Band gap and mean nearest-neighbour distance across crystals of space group P6_3/mmc

The numbers below are calculated, not measured: band gap and mean nearest-neighbour distance for 11 crystals of space group P6_3/mmc, obtained with PBEsol+D3 in GPAW 26.7.0. Unlike the other columns, the mean atomic mass is simply worked out from the formula.

```
crystal   band gap (eV)  mean atomic mass (u)  mean nearest-neighbour distance (Å)
InCuO2            0.392                    53                                 1.92
Li3Bi             0.289                    57                                 2.70
GaTe              0.000                    99                                 2.54
CaCuAs            0.000                    60                                 2.60
NaBeSb            0.882                    51                                 2.67
C                 3.030                    12                                 1.53
Li3As             0.488                    24                                 2.50
KCuP              0.000                    45                                 2.61
CaCuP             0.000                    45                                 2.52
SrAl2Bi2          0.000                   112                                 2.80
Li3P              0.545                    13                                 2.43
```

There is a general tendency for the band gap to be smaller when the mean atomic mass is higher, but it is a tendency, not a strict rule. For Li3Bi and KCuP, the mean atomic mass is 57 u and 45 u, and the band gap is 0.289 eV and 0.000 eV. Here the crystal with the higher mean atomic mass has the larger band gap, against the tendency.